The table below collects the mean nearest-neighbour distance, median optical transition energy and minimum direct gap for 10 crystals that contain germanium. Every value comes from an r2SCAN+rVV10 calculation carried out in VASP 6.6.1.

```
crystal,mean nearest-neighbour distance (Å),median optical transition energy (eV),minimum direct gap (eV)
PdGeS3 (C2/m),2.2525,4.676,1.675
GeH4 (P2_12_12_1),1.5233,8.705,6.345
Sc2Ge2O5 (P-3m1),2.1948,5.181,1.100
Mg2ZnGe3O6 (Pm),1.9108,6.348,1.958
PdGeO3 (C2/m),1.8302,6.151,1.115
In2Ge2O5 (P-3m1),2.2365,4.554,0.605
GePb5O8 (P-1),2.0427,5.577,2.727
Lu2Ge2O5 (P-3m1),2.2607,5.303,0.983
PdGeTe3 (C2/m),2.6077,2.347,0.282
Ge3SnO6 (R3),1.9362,7.713,3.570
```

In general, the median optical transition energy runs against the mean nearest-neighbour distance: where the mean nearest-neighbour distance is larger, the median optical transition energy is usually lower. One departure from this trend is Lu2Ge2O5: its mean nearest-neighbour distance of 2.2607 Å is larger than that of In2Ge2O5 (2.2365 Å), yet its median optical transition energy, 5.303 eV, is higher than the 4.554 eV of In2Ge2O5. Among the crystals listed, the highest median optical transition energy belongs to GeH4 (8.705 eV) and the lowest median optical transition energy to PdGeTe3 (2.347 eV).